## Calculated band gaps for crystals that contain scandium

The table below gives the band gaps of 9 crystals that contain scandium, calculated with vdW-DF-cx in VASP 6.6.1. The structures used here had already been relaxed with another method, r2SCAN. Do not confuse the mean atomic mass with the calculated values. It is taken from the formula.

```
crystal            mean atomic mass (u)  band gap (eV)
ScAlN2 (C2/m)                     24.99          0.710
Sc3Al2GaN6 (Amm2)                 28.55          1.531
Sc3Al2InN6 (Cm)                   32.31          1.091
ScSn3 (P6_3/mmc)                 100.27          0.000
ScInN2 (C2/m)                     46.95          1.206
ScAl3O6 (Cm)                      22.19          4.130
ScNbSi (Fmmm)                     55.32          0.000
ScAl5N6 (C2/m)                    21.99          2.566
Sc3AlIn2N6 (C2/m)                 39.63          1.298
```

It helps to group the crystals. Those that contain aluminium, 6 in all, have a mean band gap of 1.888 eV, while the others come to 0.402 eV. In most cases, going to a crystal with a larger band gap brings a lower mean atomic mass. A counterexample is Sc3AlIn2N6, which has a larger band gap than ScAlN2 (1.298 eV against 0.710 eV) and still a mean atomic mass that is higher (39.63 u against 24.99 u).